## Table of shear modulus, elastic constant C12 and lattice parameter a for crystals of the Cu3Au type

Calculated values of the shear modulus, elastic constant C12 and lattice parameter a follow for 7 crystals of the Cu3Au type. The method is MACE-MPA-0, and the program is MACE.

| crystal | shear modulus (GPa) | C12 (GPa) | a (Å) |
|---|---|---|---|
| Al3Ag | 11 | 62 | 4.0563 |
| SrSn3 | 19 | 27 | 4.8763 |
| Cu3Pd | 56 | 122 | 3.7245 |
| YNi3 | 57 | 100 | 3.8721 |
| Co3Pd | 101 | 141 | 3.6501 |
| TiRh3 | 113 | 170 | 3.8628 |
| TaIr3 | 222 | 269 | 3.9249 |

The highest shear modulus belongs to TaIr3 (222 GPa), the lowest shear modulus to Al3Ag (11 GPa). Crystals with a higher elastic constant C12 mostly have a higher shear modulus as well. An exception: Al3Ag, with a higher elastic constant C12 than SrSn3 (62 GPa against 27 GPa), has a shear modulus of 11 GPa, which is lower than the 19 GPa of SrSn3.